Listed below are 7 crystals of space group P-4m2 with their mean nearest-neighbour distance, elastic constant C12 and elastic constant C11. All values were calculated with PET-MAD-S 1.6+D3(BJ) in UPET.

| crystal | mean nearest-neighbour distance (Å) | C12 (GPa) | C11 (GPa) |
|---|---|---|---|
| GePbC2 | 2.079 | 31 | 273.88 |
| Ba2Zr2N3F3 | 2.291 | 84 | 213.59 |
| MgHgS2 | 2.470 | 40 | 87.79 |
| LiIn3P2Te2 | 2.610 | 17 | 83.32 |
| Cd2SeS | 2.566 | 37 | 81.99 |
| GaIn5Sb6 | 2.779 | 20 | 80.02 |
| Mg2ZnCdTe4 | 2.732 | 20 | 65.63 |

Of all crystals listed, GaIn5Sb6 has the largest mean nearest-neighbour distance, at 2.779 Å, and GePbC2 the smallest, at 2.079 Å. Where the elastic constant C11 is higher, the mean nearest-neighbour distance is mostly smaller. Against this tendency, LiIn3P2Te2 has a higher elastic constant C11 than Cd2SeS (83.32 GPa against 81.99 GPa) and still a larger mean nearest-neighbour distance (2.610 Å against 2.566 Å).